Calculated minimum direct gaps across crystals of four elements

For 12 crystals of four elements, the minimum direct gaps listed here were calculated with evGW@r2SCAN, using VASP 6.6.1. The crystal structures had been relaxed with HSE06 before these calculations. Only the mean atomic mass was not calculated, since it follows directly from the formula.

```
crystal,minimum direct gap (eV),mean atomic mass (u)
Y2ScAlO6 (C2/m),6.82,34.6
La2ScAlO6 (C2/m),6.61,44.6
LaY2Sc3O9 (Cm),5.94,39.7
Sr2HfTiO6 (P4/mmm),5.11,49.8
Li8SnPbO8 (Amm2),4.87,28.3
LaY2Al3O9 (Cm),4.81,36.1
Ba2HfTiO6 (P4/mmm),4.60,59.7
ScAlIn2O6 (C2/m),3.70,39.8
HfCd4SiO8 (P2/m),3.02,56.0
LaAlAu2O4 (C2/m),2.99,78.0
Ba3ZnP2O (P4/mmm),1.70,79.3
AlCdAgTe3 (Cm),1.63,105.0
```

Where the mean atomic mass is higher, the minimum direct gap is usually smaller. One exception is La2ScAlO6: its mean atomic mass is higher than that of Li8SnPbO8 (44.6 u against 28.3 u), yet its minimum direct gap, 6.61 eV, is larger than that of Li8SnPbO8, 4.87 eV.